**Volume per atom, formation energy and minimum optical phonon frequency for crystals of space group C2/m**

Calculated values of volume per atom, formation energy and minimum optical phonon frequency for 7 crystals of space group C2/m follow. Method: MACE-MPA-0. Program: MACE.

```
crystal    volume per atom (Å³)  formation energy (eV/atom)  min. optical phonon at Γ (cm⁻¹)
Fe3Co2                   11.688                       -0.01                              134
Li2CdSiO4                10.105                       -2.08                              123
V5WN6                     9.109                       -0.85                               92
Al6Ag                    16.665                        0.02                               86
Ti3Al2Co2                14.281                       -0.35                               80
Ti3Pb2O8                 14.116                       -2.64                               38
LuAlSe3                  24.208                       -1.27                               38
```

Crystals with a larger volume per atom mostly have a lower minimum optical phonon frequency. The tendency fails for Fe3Co2 compared with V5WN6: volume per atom 11.688 Å³ against 9.109 Å³, yet minimum optical phonon frequency 134 cm⁻¹ against 92 cm⁻¹, so its minimum optical phonon frequency is higher despite its larger volume per atom.